### Formation energy and volume per atom for a set of crystals of space group C2/m that contain oxygen

The table below lists formation energy and volume per atom for 13 crystals of space group C2/m that contain oxygen. All values were calculated at the SevenNet-l3i5 level with SevenNet.

| crystal | formation energy (eV/atom) | volume per atom (Å³) |
|---|---|---|
| HfGe3O8 | -2.0369 | 10.5 |
| La2AlCu3O6 | -2.1454 | 15.2 |
| Lu2C2O7 | -2.2169 | 10.5 |
| AlRuBi2O6 | -1.3798 | 12.2 |
| Sc2Ge2O7 | -2.5354 | 12.9 |
| Al2AgAuO4 | -1.9383 | 11.5 |
| Mg4Zn3O7 | -2.1048 | 9.9 |
| Ag2Sb8O21 | -1.0607 | 12.0 |
| Mg2Sn3O5 | -1.5861 | 14.6 |
| NaLiNb4O10 | -2.3666 | 12.7 |
| Mg5ZnO6 | -2.4704 | 9.7 |
| ScInO3 | -2.4801 | 13.1 |
| Y2Si2O7 | -3.2224 | 13.4 |

Sorting the crystals by volume per atom gives no systematic ordering of the formation energy. In this table the formation energy is highest for Ag2Sb8O21 and lowest for Y2Si2O7, with values of -1.0607 eV/atom and -3.2224 eV/atom. Whether each of these crystals can be synthesised is not shown by calculations of this kind, and some are known only on paper.